Volume per atom and density for a set of crystals of space group Fmm2

Below are 6 crystals of space group Fmm2 with their volume per atom and density. The values come from calculations with CHGNet 0.3.0, run in the chgnet package. Note on the mean atomic mass: it is taken from the formula. It was not calculated.

```json
[
  {"crystal": "Fe3CoB2", "mean atomic mass (u)": 41, "volume per atom (Å³)": 8.9, "density (g/cm³)": 7.690},
  {"crystal": "Y3GeN3O2", "mean atomic mass (u)": 46, "volume per atom (Å³)": 13.2, "density (g/cm³)": 5.798},
  {"crystal": "Al3Ni2Pt", "mean atomic mass (u)": 66, "volume per atom (Å³)": 13.7, "density (g/cm³)": 7.950},
  {"crystal": "Li5CdAg6Sn4", "mean atomic mass (u)": 79, "volume per atom (Å³)": 18.8, "density (g/cm³)": 7.003},
  {"crystal": "ZrSi3O8", "mean atomic mass (u)": 25, "volume per atom (Å³)": 20.9, "density (g/cm³)": 2.008},
  {"crystal": "Cs4Ge3S3", "mean atomic mass (u)": 85, "volume per atom (Å³)": 36.6, "density (g/cm³)": 3.834}
]
```

The density is highest for Al3Ni2Pt (7.950 g/cm³) and lowest for ZrSi3O8 (2.008 g/cm³). Crystals with a higher density mostly have a smaller volume per atom. Al3Ni2Pt is an exception. Its density is higher than that of Fe3CoB2 (7.950 g/cm³ against 7.690 g/cm³). But its volume per atom is larger: 13.7 Å³ against 8.9 Å³. The atoms of Al3Ni2Pt take more room than those of Fe3CoB2. They are also heavier, with a mean atomic mass of 66 u against 41 u. That makes Al3Ni2Pt the denser of the two.